The table lists the density and volume per atom of 9 crystals that contain arsenic, calculated with rMS-RPBEl in VASP 6.6.1. No calculation is needed for the mean atomic mass, which is determined by the formula.

```
crystal	density (g/cm³)	volume per atom (Å³)	mean atomic mass (u)
Cu3AsS4 (P-43m)	4.393	18.61	49.2
CaCuAs (P4/nmm)	4.966	19.90	59.5
CaCuAs (P6_3/mmc)	4.822	20.49	59.5
YAs (CsCl type)	5.912	23.01	81.9
SiSnAs2 (I-42d)	5.105	24.12	74.2
CdSiAs2 (I-42d)	4.944	24.38	72.6
Ga2BiAs (P-4m2)	6.311	27.85	105.8
In3AgAs2Se2 (P-4m2)	5.440	29.00	95.0
InAs (wurtzite)	5.394	29.20	94.9
```

On the whole, the mean atomic mass tends to be higher where the density is higher. Compare CaCuAs (P4/nmm) and CdSiAs2: the density is higher for CaCuAs (P4/nmm) (4.966 g/cm³ as opposed to 4.944 g/cm³), yet the mean atomic mass of CaCuAs (P4/nmm) is lower, at 59.5 u against 72.6 u. Ga2BiAs has the highest density in the table, at 6.311 g/cm³, while Cu3AsS4 has the lowest, at 4.393 g/cm³.